Point defects in crystals that contain gallium and their substitution energy, distance to the site's neighbours and gap between filled and empty levels

For 8 point defects in crystals that contain gallium, the substitution energy, distance to the site's neighbours and gap between filled and empty levels were calculated with HSE06. The calculations were run in the unnamed code, and the results are collected in the table below.

| crystal | crystal structure | defect | substitution energy (eV) | mean distance to neighbours (Å) | gap between filled and empty levels (eV) |
|---|---|---|---|---|---|
| GaAgTe2 | I-42d | Ge-doped, cell of 32 atoms | 1.7 | 2.7464 | 0.00 |
| Mg2GaCuSe4 | I-42m | S-doped, cell of 40 atoms | -0.2 | 2.3996 | 2.26 |
| GaCd2AgTe4 | I-42m | Al-doped, cell of 32 atoms | -0.4 | 2.6325 | 1.43 |
| GaCuTe2 | I-42d | Zn-doped, cell of 32 atoms | 0.4 | 2.6438 | 0.00 |
| SrGa2Te4 | Cccm | Ag-doped, cell of 28 atoms | 4.8 | 3.6502 | 0.00 |
| YGaO3 | Pnma | Al-doped, cell of 40 atoms | -3.1 | 1.9296 | 6.04 |
| Ga3InP4 | Amm2 | Zn-doped, cell of 32 atoms | 0.8 | 2.3561 | 0.00 |
| GaN | wurtzite | V-doped, cell of 48 atoms | -0.7 | 1.9778 | 2.28 |

Where the gap between filled and empty levels is larger, the substitution energy is mostly lower. The tendency does not hold for S-doped Mg2GaCuSe4 and Al-doped GaCd2AgTe4: S-doped Mg2GaCuSe4 has the larger gap between filled and empty levels, 2.26 eV against 1.43 eV, but a higher substitution energy, -0.2 eV against -0.4 eV. The 4 crystals that contain tellurium have a mean gap between filled and empty levels of 0.36 eV. For the others, the mean is 2.65 eV. Each defect is neutral. The atoms added or removed are exchanged with the pure elements, and the energies refer to this.